Here are 6 crystals that contain tin with their refractive index, volume per atom and band gap, calculated with r2SCAN using the unnamed code. Only the mean atomic mass is not a result of the calculations, since it follows from the formula.

```
crystal	long-wavelength refractive index	volume per atom (Å³)	band gap (eV)	mean atomic mass (u)
SiGe2SnO8 (C2)	1.7	15.160	3.665	35.0
Ge3SnO8 (C2)	1.7	15.310	3.518	38.7
SnO2 (P4_2/nmc)	2.2	11.399	1.702	50.2
SnSe2 (C222_1)	2.5	35.868	1.248	92.2
MgSnB2O6 (R-3)	1.8	9.586	4.681	26.1
Ge2SnN4 (I-42d)	2.4	12.409	1.496	45.7
```

There is a tendency for a larger band gap to come with a lower mean atomic mass. SnO2 doesn't follow this. Its band gap is larger than that of Ge2SnN4 (1.702 eV against 1.496 eV), yet its mean atomic mass, 50.2 u, is higher than the 45.7 u of Ge2SnN4. Looking at band gap, MgSnB2O6 comes out highest at 4.681 eV and SnSe2 lowest at 1.248 eV.